Below are 12 crystals of space group P6/mmm that contain platinum. For each, the table gives Young's modulus, lattice parameter a and elastic constant C33, calculated with PET-OMat-S in UPET 0.3.1.

```
crystal,Young's modulus (GPa),a (Å),C33 (GPa)
Li2Pt,80,4.173,227.8
ScPt5,183,5.252,354.7
LaCu3Pt2,125,5.267,229.8
LuPt5,186,5.297,342.2
YbPt5,200,5.313,353.1
GdPt5,202,5.366,354.0
ThPt5,200,5.403,338.4
YPt4B,174,5.430,302.1
LaPd3Pt2,130,5.430,261.4
NaLaPt10,179,5.437,345.6
CaAg3Pt2,108,5.477,201.9
La2Pt3Ru3B4,216,5.721,285.2
```

Look at elastic constant C33 and Young's modulus side by side. A higher elastic constant C33 usually comes with a higher Young's modulus. ScPt5 goes against this. Its elastic constant C33 is higher than that of La2Pt3Ru3B4, 354.7 GPa against 285.2 GPa. Yet its Young's modulus is lower: 183 GPa against 216 GPa. Compare the two ends. ScPt5 shows the highest elastic constant C33, 354.7 GPa. CaAg3Pt2 shows the lowest elastic constant C33, 201.9 GPa.